**Work function, surface energy and mean nearest-neighbour distance for a set of films with (10-11) faces**

I run PBE calculations in Quantum ESPRESSO for 10 films with (10-11) faces, and the table shows the resulting work function, surface energy and mean nearest-neighbour distance.

```
crystal          crystal structure    film  work function (eV)  surface energy (J/m²)  mean nearest-neighbour distance (Å)
Cu3Pd2(10-11)                 R-3m   4.7 Å               4.928                    1.6                                 2.46
SrAl2Si2(10-11)              P-3m1   9.8 Å               4.165                    0.9                                 2.61
CaAl2Ge2(10-11)              P-3m1   9.7 Å               4.178                    0.9                                 2.62
Rh(10-11)                      hcp  10.4 Å               5.074                    2.1                                 2.66
In2Ag(10-11)                 P-3m1   8.1 Å               3.944                    0.5                                 2.86
AgAu(10-11)                   R-3m  10.1 Å               4.773                    0.8                                 2.87
GeSb2Te4(10-11)               R-3m  11.2 Å               4.793                    0.2                                 2.88
Sb(10-11)                     R-3m  10.8 Å               4.510                    0.3                                 2.97
Bi(10-11)                     R-3m  18.9 Å               4.236                    0.3                                 3.13
In(10-11)                     R-3m  11.5 Å               3.737                    0.3                                 3.26
```

I see a tendency for the mean nearest-neighbour distance to be smaller in crystals whose surface energy is higher. Rh(10-11) and SrAl2Si2(10-11) go against this: Rh(10-11) has the higher surface energy (2.1 J/m² against 0.9 J/m²), yet its mean nearest-neighbour distance is larger, 2.66 Å against 2.61 Å.

I find the same kind of exception when I compare Bi(10-11) with GeSb2Te4(10-11). With 0.3 J/m² against 0.2 J/m², Bi(10-11) has the higher surface energy, and still its mean nearest-neighbour distance is larger: 3.13 Å, where GeSb2Te4(10-11) gives 2.88 Å. Rh(10-11) has the highest surface energy in the table, 2.1 J/m², and GeSb2Te4(10-11) the lowest, 0.2 J/m².